A table of minimum direct gap and ionisation energy for films with (11-20) faces

Calculations with HSE06@PBE in GPAW provide the minimum direct gap and ionisation energy of the 9 films with (11-20) faces gathered in the table below. The crystal structures used here had been relaxed beforehand with PBEsol.

```
crystal	crystal structure	film	minimum direct gap (eV)	ionisation energy (eV)
Na2Li2TeSe(11-20)	R3m	11.8 Å	2.99	5.1
MgSiN2(11-20)	P3m1	7.7 Å	3.04	5.7
Cd2TeSe(11-20)	P3m1	4.4 Å	2.93	6.2
AlGaO3(11-20)	R-3	7.3 Å	4.07	8.4
Mg2ZnS3(11-20)	P-3m1	9.1 Å	2.05	5.7
AlGaSbAs(11-20)	P3m1	6.2 Å	1.41	5.4
MgCdTeS(11-20)	P3m1	8.6 Å	2.69	6.3
ZnS(11-20)	P6_3mc	5.7 Å	3.88	7.0
ZnSe(11-20)	wurtzite	8.0 Å	3.19	6.5
```

A tendency can be seen between the two properties, in that a higher ionisation energy usually comes with a larger minimum direct gap. The tendency does not hold everywhere. Compared with Na2Li2TeSe(11-20), Mg2ZnS3(11-20) has the higher ionisation energy (5.7 eV against 5.1 eV) but a minimum direct gap that is smaller, 2.05 eV against 2.99 eV. The tendency is broken as well by MgCdTeS(11-20) and MgSiN2(11-20). Of the two, MgCdTeS(11-20) has the higher ionisation energy (6.3 eV against 5.7 eV), whereas its minimum direct gap is smaller: 2.69 eV for MgCdTeS(11-20) and 3.04 eV for MgSiN2(11-20). Of the crystals listed, AlGaO3(11-20) has the largest minimum direct gap, 4.07 eV, and AlGaSbAs(11-20) the smallest, at 1.41 eV.